Calculated with PBE in CP2K, the formation energy, density and band gap of 9 crystals of space group Fm-3m are collected in the table below. These results say nothing about whether each crystal can be made. Several of the candidates exist only on paper.

| crystal | formation energy (eV/atom) | density (g/cm³) | band gap (eV) |
|---|---|---|---|
| Ca2OsH6 | -0.5982 | 4.81 | 2.69 |
| Sr2OsH6 | -0.5749 | 5.50 | 2.41 |
| Sr2LiReO6 | -2.4147 | 6.14 | 1.82 |
| Ca2SnPbO6 | -1.6524 | 5.69 | 0.00 |
| LiPd7 | -0.1505 | 10.32 | 0.00 |
| Ba2TiRuO6 | -2.4398 | 6.51 | 0.00 |
| Ba2SrIrO6 | -2.0936 | 6.62 | 0.00 |
| Hf3Sn | 0.0262 | 12.40 | 0.00 |
| NiW3 | 0.2663 | 16.98 | 0.00 |

Density ranges from 4.81 g/cm³ for Ca2OsH6 up to 16.98 g/cm³ for NiW3. Crystals with a larger band gap mostly have a lower density, though not in every case. One exception: Sr2LiReO6 has the larger band gap (1.82 eV against 0.00 eV for Ca2SnPbO6), yet its density (6.14 g/cm³) is higher than that of Ca2SnPbO6 (5.69 g/cm³). Splitting the table, the 4 crystals that contain oxygen average 6.24 g/cm³ in density, while the remaining ones average 10.00 g/cm³.